Crystals of space group R-3 that contain sulfur: volume per atom and formation energy

The following table contains the volume per atom and formation energy of 10 crystals of space group R-3 that contain sulfur. None of the values are measured. They were obtained from calculations with PET-OMat-S in UPET.

```
crystal    volume per atom (Å³)  formation energy (eV/atom)
InCu6AuS4                  16.8                       0.029
AgMo6S8                    18.5                      -0.663
NdMo6S8                    18.6                      -0.936
CaMo6S8                    18.7                      -0.907
Mo6SnS8                    18.8                      -0.674
TlMo6S8                    19.7                      -0.681
Ba2TaPS6                   23.2                      -1.092
Ba2TaAsS6                  24.2                      -1.151
Ba2TaSbS6                  25.8                      -1.211
Ba2TaBiS6                  26.7                      -1.238
```

Of all the entries, InCu6AuS4 shows the smallest volume per atom and Ba2TaBiS6 the largest, with values of 16.8 Å³ and 26.7 Å³ respectively. Crystals with a larger volume per atom tend to have a lower formation energy, although the relation is not strict. A case that does not fit is that of Mo6SnS8 and NdMo6S8. The volume per atom is 18.8 Å³ for Mo6SnS8 and 18.6 Å³ for NdMo6S8, and the formation energy is -0.674 eV/atom and -0.936 eV/atom, so the crystal with the larger volume per atom here has the higher formation energy. Averaged over the 4 crystals that contain tantalum, the volume per atom is 25.0 Å³. For the remaining crystals the mean is 18.5 Å³.